**Single layers: calculated in-plane Young's modulus and band gap**

We report the in-plane Young's modulus and band gap of 7 single layers, calculated at the revPBE level with GPAW 26.7.0.

```
crystal  in-plane Young's modulus (N/m)  band gap (eV)
WSe2                                112          1.496
NbS2                                 87          0.000
TiS2                                 71          0.148
NbTe2                                54          0.000
WTe2                                 83          1.024
WO2                                 229          1.366
TiTe2                                40          0.000
```

Of the crystals considered, WO2 has the highest in-plane Young's modulus, at 229 N/m, whereas TiTe2 has the lowest, at 40 N/m. In broad terms, the in-plane Young's modulus tends to be higher where the band gap is larger. TiS2 and NbS2 run counter to this tendency. The band gap of TiS2 (0.148 eV) exceeds that of NbS2 (0.000 eV), whereas the in-plane Young's modulus of TiS2 (71 N/m) is lower than that of NbS2 (87 N/m). Averaged over the 3 crystals that contain tungsten, the in-plane Young's modulus is 141 N/m. For the other crystals the mean is 63 N/m.